Calculated volume per atom and minimum optical phonon frequency across crystals that contain bismuth

Here are 6 crystals that contain bismuth with their volume per atom and minimum optical phonon frequency. None of these numbers were measured. They come from PBE calculations run in VASP.

| crystal | volume per atom (Å³) | min. optical phonon at Γ (cm⁻¹) |
|---|---|---|
| Ba3BiN (P6_3/mmc) | 35.513 | 25.0 |
| InBi (P4/nmm) | 31.300 | 41.7 |
| LiBiSe3 (R-3c) | 25.853 | -78.8 |
| Li3LaBiP (P3m1) | 21.115 | 75.6 |
| Li6BiP (P-6m2) | 17.841 | 79.9 |
| NaBiF4 (R-3m) | 15.688 | 77.1 |

Crystals with a larger volume per atom mostly have a lower minimum optical phonon frequency. The rule is not strict, though. Ba3BiN and LiBiSe3 go against the trend. The volume per atom is 35.513 Å³ for Ba3BiN and 25.853 Å³ for LiBiSe3. But the minimum optical phonon frequency is 25.0 cm⁻¹ for Ba3BiN and -78.8 cm⁻¹ for LiBiSe3, so it is higher for Ba3BiN. The minimum optical phonon frequency ranges from -78.8 cm⁻¹ for LiBiSe3 up to 79.9 cm⁻¹ for Li6BiP. With PBE, crystals usually end up slightly larger than in measurements. So the densities are slightly too low. Look for negative numbers among the phonon frequencies. Each one stands for an imaginary frequency. Its presence means this form of the crystal is not stable.